Films with (11-20) faces: minimum direct gap, electron affinity and ionisation energy

Below are the minimum direct gap, electron affinity and ionisation energy for 8 films with (11-20) faces. I computed every value with PW91 in VASP 6.6.1. Geometries: relaxed earlier with PBE, then kept fixed for these calculations.

```
crystal          crystal structure   film  minimum direct gap (eV)  electron affinity (eV)  ionisation energy (eV)
TiSiC2(11-20)                 P3m1  8.0 Å                      0.7                    3.47                   4.166
SnGeSiC(11-20)                P3m1  7.5 Å                      0.2                    4.43                   4.593
GaInSbAs(11-20)                R3m  8.8 Å                      0.8                    4.01                   4.785
Si5C(11-20)                   P3m1  3.6 Å                      0.8                    4.45                   5.084
SiC2(11-20)                   P3m1  5.9 Å                      0.5                    4.74                   5.129
ZnCdTe2(11-20)                 R3m  6.8 Å                      1.6                    3.74                   5.325
Hg2PBr(11-20)                  R3m  8.7 Å                      1.4                    4.14                   5.510
ZnCdO2(11-20)                  R3m  6.9 Å                      0.9                    4.88                   5.799
```

I get the smallest minimum direct gap for SnGeSiC(11-20) (0.2 eV) and the largest minimum direct gap for ZnCdTe2(11-20) (1.6 eV). As a rough rule, a higher ionisation energy comes with a larger minimum direct gap in these crystals.

I note SiC2(11-20) as an exception. Against GaInSbAs(11-20), it has the higher ionisation energy (5.129 eV against 4.785 eV), while its minimum direct gap is smaller (0.5 eV against 0.8 eV). The 4 crystals that contain carbon have a mean minimum direct gap of 0.6 eV, the others one of 1.2 eV.